### Density and volume per atom of crystals of space group F-43m that contain nitrogen

The table holds calculated density and volume per atom. It covers 7 crystals of space group F-43m that contain nitrogen. The calculations used PBE in VASP 6.6.1.

```
crystal,density (g/cm³),volume per atom (Å³)
La5N,6.1,32.1
ZnSn4N,5.9,26.1
Ga2N,5.3,15.9
CaGe4N,5.1,18.8
Ga5N,4.2,23.6
B5N,2.9,6.5
Al5N,2.5,16.2
```

The density and the volume per atom tend to rise together. A higher density usually comes with a larger volume per atom. Not every pair fits. For Ga2N the density is 5.3 g/cm³ and the volume per atom is 15.9 Å³. For Ga5N they are 4.2 g/cm³ and 23.6 Å³. The volume per atom of Ga2N is smaller, although its density is higher. Mean atomic mass divided by volume per atom gives density. The units u/Å³ convert to g/cm³ by a factor of 1.6605.